# Density of states near the Fermi level and change in volume per atom of point defects in crystals that contain silicon

Calculations with PBE, run in the unnamed plane-wave code, supplied the density of states near the Fermi level and change in volume per atom of the 12 point defects in crystals that contain silicon collected in the table below.

```
crystal      crystal structure                                                             defect  DOS within 0.4 eV of the Fermi level (states/eV per atom)  change in volume (%)
TiSi                      Pnma                                                              25% V                                                        0.5                 -2.95
HfTi3Si3Ge                  Pm                                         Zr-doped, cell of 32 atoms                                                        0.4                  1.11
Ni4SiGe3                    Pm                                                           16.7% Al                                                        0.3                 -0.53
TiTaSi4                   F222                                         Mo-doped, cell of 36 atoms                                                        0.3                 -0.31
Si6GeC5                     Cm                                                           8.33% Ga                                                        0.1                  0.58
W2MoSi6                   Fmmm                                         Cr-doped, cell of 27 atoms                                                        0.1                 -1.21
Si2GeC                  Pmc2_1                                                            12.5% P                                                        0.1                 -0.68
TiSi2                     Fddd                  6.25% Sb, +2.4% biaxial strain in the (001) plane                                                        0.3                  1.01
Co2Ni3PtSi6                 Pm                                                           16.7% Pd                                                        0.3                  1.93
Ni2Pt2Si3Ge               P4mm  Sb-doped, −2% biaxial strain in the (001) plane, cell of 32 atoms                                                        0.3                  1.81
CoNiSi3Ge                  R3m                                         Pt-doped, cell of 24 atoms                                                        0.2                  2.81
NbSiC2                    P3m1                                         Mo-doped, cell of 32 atoms                                                        0.3                 -0.84
```

The change in volume per atom spans a range from -2.95 % for TiSi with 25% V up to 2.81 % for Pt-doped CoNiSi3Ge. Comparing the change in volume per atom with the density of states near the Fermi level reveals no obvious pattern among these crystals. Averaged over the 4 crystals that contain nickel, the change in volume per atom comes to 1.50 %. The remaining crystals average -0.41 %.